# Calculated Debye temperature and bulk modulus for a set of crystals of space group Pm

For each of 9 crystals of space group Pm, we calculated the Debye temperature and bulk modulus with PET-OMat-S, using UPET.

```
crystal      elastic Debye temperature (K)  bulk modulus (GPa)
Mg3ZnCdTe5                           181.1               35.33
AlGa2As2N                            387.6               81.24
Al3GaInSb5                           243.3               43.75
Si7C                                 646.3               98.53
Fe3Co2Ni6Pd                          431.8              173.24
Ti3NiPd4Si8                          354.2              141.37
Co2Ni2SiGe                           445.4              191.37
GaAuTeS                              121.3               15.82
Ni3RuSi2Ge2                          440.7              161.34
```

Sorting the table by bulk modulus shows the Debye temperature mostly increasing along with it. The rule does not hold for every pair. Although Fe3Co2Ni6Pd has the higher bulk modulus (173.24 GPa, compared with 98.53 GPa for Si7C), its Debye temperature of 431.8 K is lower than the 646.3 K of Si7C. The highest bulk modulus in the table, 191.37 GPa, is found for Co2Ni2SiGe. At the other end, GaAuTeS has the lowest bulk modulus, 15.82 GPa.

Whether all of these crystals can be made is not something calculations of this kind can answer. Some of them exist only on paper.